Point defects in crystals that contain phosphorus: maximum shift of a host atom, density of states near the Fermi level, outward shift of the neighbours and defect formation energy

Each of the 10 point defects in crystals that contain phosphorus in the table was calculated with r2SCAN in the unnamed plane-wave code, and the columns give the maximum shift of a host atom, density of states near the Fermi level, outward shift of the neighbours and defect formation energy that came out.

```
crystal,crystal structure,defect,max. shift of a host atom (Å),DOS within 0.4 eV of the Fermi level (states/eV per atom),mean outward shift of neighbours (Å),defect formation energy (eV)
Y3Sc2InP6,P3m1,"P-on-Y antisite (site 3 of 3), cell of 48 atoms",0.26,0.167,-0.135,5.265
Mg4P2Se,P4/mmm,"P vacancy, cell of 27 atoms",0.25,0.197,0.231,0.167
TaNb3AsP3,Pmm2,"Ta-on-Nb antisite (next to 2 As and 4 P), cell of 32 atoms",0.01,0.209,-0.004,0.221
Hf2AsP,P6_3/mmc,"As-on-P antisite, cell of 32 atoms",0.07,0.247,0.071,0.797
AlB2AsP2,Cm,"B vacancy (next to 4 P), +3% biaxial strain in the (10-10) plane, cell of 23 atoms",0.14,0.251,0.063,2.376
TaNbAsP,Imm2,"P vacancy, cell of 35 atoms",0.06,0.283,0.024,4.671
NiMoP2,P6_3/mmc,"P-on-Mo antisite, cell of 32 atoms",0.08,0.349,-0.037,4.026
MgZn2As2P4,P-42m,"Zn vacancy, cell of 35 atoms",1.67,0.390,0.399,0.501
GaPt5P,P4/mmm,"Ga vacancy, cell of 27 atoms",0.03,0.397,-0.015,2.401
TaNb7As2P6,Cm,"Nb vacancy (site 2 of 7), cell of 31 atoms",0.08,0.420,-0.035,4.440
```

For this set of crystals there is no obvious connection between the maximum shift of a host atom and the outward shift of the neighbours. Sorted from the largest maximum shift of a host atom to the smallest maximum shift of a host atom, the list starts with the Zn vacancy in MgZn2As2P4 at 1.67 Å and ends with the Ta-on-Nb antisite in TaNb3AsP3 at 0.01 Å. All defects here carry no charge. Their energies are given for atoms exchanged with the pure elements.